### Computed volume per atom, elastic constant C12, longitudinal speed of sound and band gap, crystals of space group P-6m2 that contain sulfur

Calculations with PBEsol in the unnamed code gave the volume per atom, elastic constant C12, longitudinal speed of sound and band gap of the 6 crystals of space group P-6m2 that contain sulfur in this table.

```
crystal,volume per atom (Å³),C12 (GPa),longitudinal speed of sound (km/s),band gap (eV)
La2HSeSF,18.9,71,5.079,1.7
La2HS2F,18.2,78,5.389,1.8
Co2SeS,12.9,129,5.405,0.0
AlGaIn2S6,20.7,83,5.426,0.3
Nb4Se3S,16.9,101,5.981,0.0
Nb4SeS3,15.7,117,6.628,0.0
```

Where the band gap is larger, the longitudinal speed of sound tends to be lower. La2HS2F and La2HSeSF go against it. Although the band gap of La2HS2F (1.8 eV) is larger than that of La2HSeSF (1.7 eV), its longitudinal speed of sound (5.389 km/s) is higher than the 5.079 km/s of La2HSeSF. At 6.628 km/s, the longitudinal speed of sound of Nb4SeS3 is the highest. At 5.079 km/s, that of La2HSeSF is the lowest. Calculations of this kind do not establish that all these crystals can be made, and some are known only on paper.